Scope: 7 crystals of three elements. Quantities: density, shear modulus and Debye temperature. Method: PET-OMat-S, run in UPET.

```
crystal           density (g/cm³)  shear modulus (GPa)  elastic Debye temperature (K)
FePdRh2 (P4mm)               10.9                 86.3                         387.21
In2NiAu (P2/m)                9.9                 28.9                         209.60
MnCoPd2 (C2/m)                9.7                 59.0                         341.29
GaNi9Ge2 (P-3m1)              9.0                 83.8                         450.42
YIn3N4 (Cmmm)                 7.5                 85.6                         470.00
YScN2 (P-3m1)                 5.1                128.5                         697.95
Sc2AlN3 (Immm)                4.1                146.5                         891.34
```

The density and the Debye temperature tend to move in opposite directions. Where the density is higher, the Debye temperature is mostly lower. One exception is FePdRh2 against In2NiAu: FePdRh2 has the higher density (10.9 g/cm³ against 9.9 g/cm³), yet its Debye temperature is higher (387.21 K against 209.60 K). Mean density: 5.6 g/cm³ for the 3 crystals that contain nitrogen, 9.9 g/cm³ for the rest. Of all entries, FePdRh2 has the highest density (10.9 g/cm³). The lowest belongs to Sc2AlN3 (4.1 g/cm³).